# A look at band gap and electron affinity in films that contain indium

Here are 16 films that contain indium, each with its band gap and electron affinity. The numbers come from calculations with HSE06@PBE, run in GPAW 26.7.0. The atomic positions and cells come from an earlier relaxation with r2SCAN.

| crystal | crystal structure | film | band gap (eV) | electron affinity (eV) |
|---|---|---|---|---|
| Ga4InP5(010) | Cm | 5.8 Å | 1.13 | 4.662 |
| InP(11-20) | wurtzite | 4.1 Å | 2.70 | 3.315 |
| Al2In3As3P2(010) | Cm | 6.2 Å | 1.24 | 4.448 |
| Ga2InP3(10-10) | P6_3mc | 10.2 Å | 1.83 | 3.630 |
| AlInP2(100) | P-4m2 | 10.0 Å | 1.62 | 4.121 |
| In3AsP2(010) | Imm2 | 18.9 Å | 1.19 | 4.192 |
| RbInTe2(101) | I4/mcm | 5.6 Å | 2.60 | 2.322 |
| Al2InSb3(010) | Imm2 | 20.2 Å | 1.16 | 3.826 |
| AgInTe2(110) | I-42d | 4.5 Å | 2.37 | 3.557 |
| GaInP2(11-20) | P3m1 | 4.0 Å | 2.60 | 3.501 |
| InI(001) | Cmcm | 4.7 Å | 2.58 | 3.147 |
| AlGaInAs3(11-20) | P3m1 | 8.2 Å | 1.78 | 3.690 |
| InAlSb2(11-20) | R3m | 9.0 Å | 1.35 | 3.655 |
| In2O3(010) | Pbcn | 5.5 Å | 1.97 | 5.590 |
| LiInSe2(010) | Pna2_1 | 8.4 Å | 2.79 | 3.835 |
| AlGa2InP4(010) | Cm | 9.8 Å | 2.29 | 3.575 |

In most cases, the crystals with the larger electron affinity show the smaller band gap. In2O3(010) and Al2InSb3(010) break the pattern. The electron affinity of In2O3(010), 5.590 eV, is larger than the 3.826 eV of Al2InSb3(010). Even so, its band gap is larger: 1.97 eV against 1.16 eV. A similar case involves LiInSe2(010) and AgInTe2(110). Here LiInSe2(010) has the larger electron affinity of the two, 3.835 eV compared with 3.557 eV. But its band gap, 2.79 eV, is larger than the 2.37 eV found for AgInTe2(110).